### Young's modulus, density and elastic constant C33 of crystals of space group P-6m2

We calculated Young's modulus, density and elastic constant C33 for 17 crystals of space group P-6m2. The method was MACE-MPA-0, and the program was MACE 0.3.16.

```json
[
  {"crystal": "PtRu9", "Young's modulus (GPa)": 478, "density (g/cm³)": 13.078, "C33 (GPa)": 592},
  {"crystal": "TaNb5N6", "Young's modulus (GPa)": 466, "density (g/cm³)": 9.296, "C33 (GPa)": 576},
  {"crystal": "TiMo3C4", "Young's modulus (GPa)": 355, "density (g/cm³)": 7.632, "C33 (GPa)": 647},
  {"crystal": "TaAlMoC", "Young's modulus (GPa)": 251, "density (g/cm³)": 9.476, "C33 (GPa)": 233},
  {"crystal": "TiNbCo6", "Young's modulus (GPa)": 208, "density (g/cm³)": 8.503, "C33 (GPa)": 321},
  {"crystal": "Hf4BiAsP2", "Young's modulus (GPa)": 183, "density (g/cm³)": 10.953, "C33 (GPa)": 213},
  {"crystal": "Ni2SbAs", "Young's modulus (GPa)": 130, "density (g/cm³)": 8.069, "C33 (GPa)": 184},
  {"crystal": "Mn3Cr3Bi2", "Young's modulus (GPa)": 80, "density (g/cm³)": 9.210, "C33 (GPa)": 145},
  {"crystal": "NiAg9", "Young's modulus (GPa)": 79, "density (g/cm³)": 9.834, "C33 (GPa)": 147},
  {"crystal": "In2CdGeO6", "Young's modulus (GPa)": 74, "density (g/cm³)": 6.137, "C33 (GPa)": 62},
  {"crystal": "KZn4SbO3", "Young's modulus (GPa)": 65, "density (g/cm³)": 4.681, "C33 (GPa)": 63},
  {"crystal": "La4P2S3", "Young's modulus (GPa)": 52, "density (g/cm³)": 4.552, "C33 (GPa)": 99},
  {"crystal": "Ge3Pb", "Young's modulus (GPa)": 46, "density (g/cm³)": 6.355, "C33 (GPa)": 80},
  {"crystal": "Ni2SeS", "Young's modulus (GPa)": 34, "density (g/cm³)": 6.540, "C33 (GPa)": 194},
  {"crystal": "Th2Au3Pt", "Young's modulus (GPa)": 30, "density (g/cm³)": 15.217, "C33 (GPa)": 109},
  {"crystal": "InAgBi2", "Young's modulus (GPa)": 25, "density (g/cm³)": 9.015, "C33 (GPa)": 67},
  {"crystal": "Rb3K3Bi2", "Young's modulus (GPa)": 9, "density (g/cm³)": 3.302, "C33 (GPa)": 21}
]
```

TiMo3C4 has the highest elastic constant C33 in the table, at 647 GPa. Rb3K3Bi2 has the lowest, at 21 GPa. As a tendency, a higher elastic constant C33 goes with a higher Young's modulus. Th2Au3Pt and In2CdGeO6 go against the tendency. The elastic constant C33 is higher for Th2Au3Pt, at 109 GPa against 62 GPa. Its Young's modulus is still lower, at 30 GPa against 74 GPa.